Table of minimum direct gaps for crystals of three elements

The 12 crystals of three elements in the table come with their minimum direct gaps. These are HSE06 results from VASP 6.6.1. The crystal structures were relaxed beforehand with r2SCAN+D3(BJ). The mean atomic mass follows directly from each formula.

```
crystal    structure  mean atomic mass (u)  minimum direct gap (eV)
W3MoS8          Imm2                 75.33                     2.08
MoTeSe          Pnma                100.84                     1.47
Zn2PBr          P3m1                 60.41                     0.76
ScInTe3         P3m1                108.52                     1.12
HfPtS4          P3m1                 83.64                     2.30
GePbBr6         P312                 94.91                     2.24
Al3B5N8         Amm2                 15.44                     4.06
Bi2Sb4Te9      P-3m1                136.89                     0.47
Mo4Se5S3          Cm                 72.90                     1.96
AlB2N3           R32                 15.10                     2.52
ZnHgSe2        P-3m1                105.98                     1.25
Bi4Sb2Te9       C2/m                148.52                     0.69
```

The minimum direct gap ranges from 0.47 eV for Bi2Sb4Te9 to 4.06 eV for Al3B5N8. Where the mean atomic mass is higher, the minimum direct gap is usually smaller.

An example against the trend: GePbBr6 has a mean atomic mass of 94.91 u, Zn2PBr one of 60.41 u. The minimum direct gap of GePbBr6 is 2.24 eV, which is larger than 0.76 eV for Zn2PBr. Another exception is HfPtS4 compared with Mo4Se5S3. The higher mean atomic mass belongs to HfPtS4, with 83.64 u versus 72.90 u for Mo4Se5S3. The minimum direct gap of HfPtS4 is still larger, at 2.30 eV versus 1.96 eV for Mo4Se5S3.